Surface energy and mean nearest-neighbour distance of films with (11-20) faces that contain sulfur

Listed below are 13 films with (11-20) faces that contain sulfur together with their surface energy and mean nearest-neighbour distance, each obtained from a Stillinger-Weber calculation in LAMMPS 22 Jul 2025.

```
crystal            crystal structure    film  surface energy (J/m²)  mean nearest-neighbour distance (Å)
Cd2SeS(11-20)                   P3m1   8.4 Å                  0.837                                2.549
ZnCd3Se2S2(11-20)                R3m  10.3 Å                  0.838                                2.485
Zn5Se4S(11-20)                   R3m   8.0 Å                  0.980                                2.422
ZnS(11-20)                  wurtzite   5.7 Å                  1.191                                2.339
Zn4CdSeS4(11-20)                 R3m   7.8 Å                  1.052                                2.373
CdS(11-20)                  wurtzite  10.5 Å                  0.919                                2.526
Zn3SeS2(11-20)                  P3m1   7.7 Å                  1.086                                2.363
Zn4CdS5(11-20)                   R3m   7.7 Å                  1.106                                2.353
ZnCdHgS3(11-20)                 P3m1   8.2 Å                  0.877                                2.431
ZnHgSeS(11-20)                  P3m1   8.1 Å                  0.790                                2.429
Zn3CdHgS5(11-20)                 R3m   7.8 Å                  0.975                                2.390
Zn3CdSe2S2(11-20)               P3m1  10.0 Å                  0.930                                2.409
Zn2CdSe2S(11-20)                P3m1  10.1 Å                  0.933                                2.433
```

- The surface energy ranges from 0.790 J/m² for ZnHgSeS(11-20) up to 1.191 J/m² for ZnS(11-20).
- On balance, a larger mean nearest-neighbour distance goes with a lower surface energy in this set.
- An exception is CdS(11-20) compared with ZnHgSeS(11-20): although the mean nearest-neighbour distance of CdS(11-20) is larger (2.526 Å against 2.429 Å), its surface energy is higher (0.919 J/m² against 0.790 J/m²).
- Among the crystals that contain mercury, 3 in all, the mean surface energy comes to 0.881 J/m², whereas the other entries give a mean of 0.987 J/m².